### Elastic constant C33, density and elastic constant C13 of crystals that contain titanium

PBEsol calculations in the unnamed code supply the elastic constant C33, density and elastic constant C13 for the 15 crystals that contain titanium of this table. No calculation is needed for the mean atomic mass, which the formula fixes.

```
crystal             C33 (GPa)  mean atomic mass (u)  density (g/cm³)  C13 (GPa)
Sr2ZrTiO6 (P4/mmm)        340                    41             5.27      87.69
TiIrRuW (P4mm)            304                   131            14.74     221.89
TiMo2SiC4 (P3m1)          228                    39             5.42     176.61
BaNaTi2O6 (P4/mmm)        321                    35             4.86      90.96
TiCo3Rh3Mo (P4mm)         412                    79            10.49     197.75
RbTi2PC (P4mm)             59                    45             3.30      16.10
TiMoSi (P3m1)             226                    57             6.13     149.76
TiRe2 (P6_3/mmc)          415                   140            14.63     205.30
Ba2TiMnSe6 (P-3m1)         88                    85             5.85      23.62
ZrHf2TiN4 (I-4m2)         600                    69            10.35     114.13
Sr2TiNbO6 (I4/m)          360                    41             5.55     113.12
Ti3AlN2 (P6_3/mmc)        340                    33             4.71     116.39
TiAlNiRh (P4mm)           237                    59             7.44     175.29
CsTi2PC (P4mm)             63                    54             3.80      16.28
Ti3NbCu2 (P4/mmm)         146                    61             6.75     123.62
```

A higher elastic constant C13 mostly goes with a higher density. TiMo2SiC4 runs against this: its elastic constant C13 is higher than that of ZrHf2TiN4 (176.61 GPa against 114.13 GPa), yet its density is lower (5.42 g/cm³ against 10.35 g/cm³).

The tendency also fails for Ti3AlN2 compared with Ba2TiMnSe6. Although Ti3AlN2 has a higher elastic constant C13, 116.39 GPa against 23.62 GPa, its density is lower: 4.71 g/cm³ against 5.85 g/cm³. A near match in elastic constant C13 (114.13 GPa for ZrHf2TiN4, 113.12 GPa for Sr2TiNbO6) comes with a clear gap in density (10.35 g/cm³ against 5.55 g/cm³).